Table of ionisation energy, electron affinity and minimum direct gap for films with (010) faces

The values of ionisation energy, electron affinity and minimum direct gap shown here for 14 films with (010) faces come from HSE06 calculations carried out in VASP. Structures were not relaxed in these runs but taken from a prior relaxation with PBEsol.

```
crystal          crystal structure    film  ionisation energy (eV)  electron affinity (eV)  minimum direct gap (eV)
GeSnTe2(010)                    Cm   6.5 Å                     4.7                   4.109                      0.8
Al3GaSb3P(010)                  Cm   8.5 Å                     5.4                   3.977                      1.8
ZrTiS4(010)                 P2_1/m   7.3 Å                     6.5                   4.689                      1.9
YSc2AlN4(010)                   Cm   6.3 Å                     4.2                   1.759                      2.5
Sc2GeTe3Se(010)               Imm2   8.7 Å                     4.7                   3.841                      1.2
Al2GaSb3(010)                 Imm2   6.5 Å                     5.1                   4.792                      1.0
SnPb4Se5(010)                 R-3m   4.3 Å                     5.0                   3.120                      2.0
AlGa2Sb2As(010)               Imm2   4.2 Å                     5.3                   3.571                      1.8
CdBiBrO2(010)               P2_1/m   6.3 Å                     6.7                   2.602                      4.1
CsHClF(010)                   Ima2  10.3 Å                     7.6                   1.305                      6.3
Mg2SnS3(010)                  Immm  13.7 Å                     4.6                   3.014                      1.6
Ge2SnTe2Se(010)                 Cm   4.2 Å                     4.8                   3.709                      1.3
ZnCdSe2(010)                    Cm   8.3 Å                     6.4                   3.619                      2.8
Si2N2O(010)                 Cmc2_1  11.0 Å                     7.5                   2.911                      4.7
```

A larger minimum direct gap tends to go with a smaller electron affinity, although not in every case. This does not hold for ZrTiS4(010) and Ge2SnTe2Se(010). The minimum direct gap of ZrTiS4(010) is larger (1.9 eV against 1.3 eV), but its electron affinity of 4.689 eV is larger than the 3.709 eV of Ge2SnTe2Se(010). Another counter-example: although ZnCdSe2(010) has a larger minimum direct gap than Mg2SnS3(010) (2.8 eV and 1.6 eV respectively), its electron affinity is larger, at 3.619 eV compared with 3.014 eV. The mean minimum direct gap is 1.1 eV for the 3 crystals that contain germanium and 2.8 eV for all the others.